**Computed values of minimum optical phonon frequency and formation energy for crystals of space group Imm2**

We start with 9 crystals of space group Imm2. Their minimum optical phonon frequency and formation energy were calculated with PET-OMAD-S in UPET, and the table shows the results.

| crystal | min. optical phonon at Γ (cm⁻¹) | formation energy (eV/atom) |
|---|---|---|
| Si3GeC2 | 182.76 | 0.07 |
| SiGe5 | 77.36 | 0.01 |
| Al2AsP | 100.23 | -0.10 |
| GaIn4N5 | 75.10 | -0.10 |
| GeBi2Te2Se2 | -96.76 | -0.14 |
| Ga3Sb2As | 56.22 | -0.18 |
| SrTiGa2Pt2 | 64.76 | -0.65 |
| TiWAsP | 150.70 | -0.72 |
| YScInN3 | 122.28 | -1.22 |

At one end of the range is Si3GeC2, whose minimum optical phonon frequency is highest in the table at 182.76 cm⁻¹, and at the other end is GeBi2Te2Se2, whose minimum optical phonon frequency is lowest, at -96.76 cm⁻¹. If you compare the minimum optical phonon frequency with the formation energy crystal by crystal, no clear trend appears.

A negative value in the phonon table should not be read as a real frequency below zero. It stands for an imaginary frequency, and that is a sign that the structure is unstable in this form.